Bulk modulus, transverse speed of sound and maximum zone-centre phonon frequency without LO shift of crystals of space group Cmmm

Here we look at 11 crystals of space group Cmmm. Their bulk modulus, transverse speed of sound and maximum zone-centre phonon frequency without LO shift were calculated with MACE-MPA-0, using MACE, and are given in the table.

```
crystal    bulk modulus (GPa)  transverse speed of sound (km/s)  max. phonon at Γ, no LO shift (cm⁻¹)
SiGeSn2O8               206.2                              4.38                                 780.2
MgNb2O6                 154.1                              3.99                                 829.6
TaCrO4                  205.7                              3.71                                 793.0
GaFe2B2                 180.4                              3.68                                 885.0
HfSnO4                  186.8                              3.43                                 731.9
ZnFe5                   172.6                              2.98                                 274.8
Fe3Ni2Pt                179.6                              2.64                                 239.3
FeNi2Pt                 207.9                              2.62                                 259.1
In3CoNi2                 89.7                              2.29                                 211.6
AgMo                    182.8                              2.11                                 172.7
CeNi4Pb                 106.0                              2.00                                 257.2
```

Looking at the maximum zone-centre phonon frequency without LO shift, the two ends are GaFe2B2 (885.0 cm⁻¹) and AgMo (172.7 cm⁻¹). Most of the time, the crystals whose transverse speed of sound is higher are also the ones whose maximum zone-centre phonon frequency without LO shift is higher. SiGeSn2O8 and GaFe2B2 depart from this pattern. The transverse speed of sound is higher for SiGeSn2O8 (4.38 km/s) than for GaFe2B2 (3.68 km/s), yet the maximum zone-centre phonon frequency without LO shift of SiGeSn2O8, at 780.2 cm⁻¹, is lower than the 885.0 cm⁻¹ found for GaFe2B2. In3CoNi2 and CeNi4Pb also break the pattern: In3CoNi2 has the higher transverse speed of sound (2.29 km/s against 2.00 km/s), yet its maximum zone-centre phonon frequency without LO shift of 211.6 cm⁻¹ is lower than the 257.2 cm⁻¹ of CeNi4Pb. We split the table into the 4 crystals that contain oxygen and the others. The mean maximum zone-centre phonon frequency without LO shift is 783.7 cm⁻¹ for the first group and 328.5 cm⁻¹ for the second.